Below are 11 films that contain antimony. For each one the table gives the surface energy, density of states near the Fermi level and work function, as calculated with PBEsol in Quantum ESPRESSO 7.5.

| crystal | crystal structure | film | surface energy (J/m²) | DOS within 0.2 eV of the Fermi level (states/eV per atom) | work function (eV) |
|---|---|---|---|---|---|
| CuAuSb2(10-10) | P-3m1 | 14.9 Å | 0.55 | 0.350 | 4.44 |
| Al2SbAs(010) | Cm | 7.9 Å | 0.67 | 0.369 | 4.49 |
| TaSb2(001) | C2/m | 14.3 Å | 1.82 | 0.415 | 4.75 |
| NbGeSb(100) | P4/nmm | 9.2 Å | 1.66 | 0.667 | 4.43 |
| SrCu2Sb2(100) | P4/nmm | 9.0 Å | 0.71 | 0.397 | 4.06 |
| Ag3Sb(100) | Pmmn | 12.0 Å | 0.66 | 0.278 | 4.53 |
| FeSb(10-10) | NiAs type | 3.4 Å | 1.16 | 1.156 | 4.61 |
| NiSb(10-10) | NiAs type | 13.6 Å | 1.00 | 0.600 | 4.60 |
| CuAg2Sb(100) | Pmn2_1 | 9.2 Å | 0.69 | 0.194 | 4.38 |
| MnNiSb(110) | half-Heusler | 8.2 Å | 1.44 | 0.366 | 4.43 |
| GaBSbN(11-20) | P3m1 | 5.2 Å | 0.40 | 0.151 | 4.60 |

- There is a general tendency for the surface energy to be higher in crystals whose density of states near the Fermi level is higher.
- Exceptions exist. Take FeSb(10-10): its density of states near the Fermi level, 1.156 states/eV per atom, is higher than that of TaSb2(001), 0.415 states/eV per atom. Yet its surface energy, 1.16 J/m², is lower than that of TaSb2(001), 1.82 J/m².
- Al2SbAs(010) and MnNiSb(110) have nearly the same density of states near the Fermi level (0.369 states/eV per atom and 0.366 states/eV per atom), but their surface energy differs clearly: 0.67 J/m² against 1.44 J/m².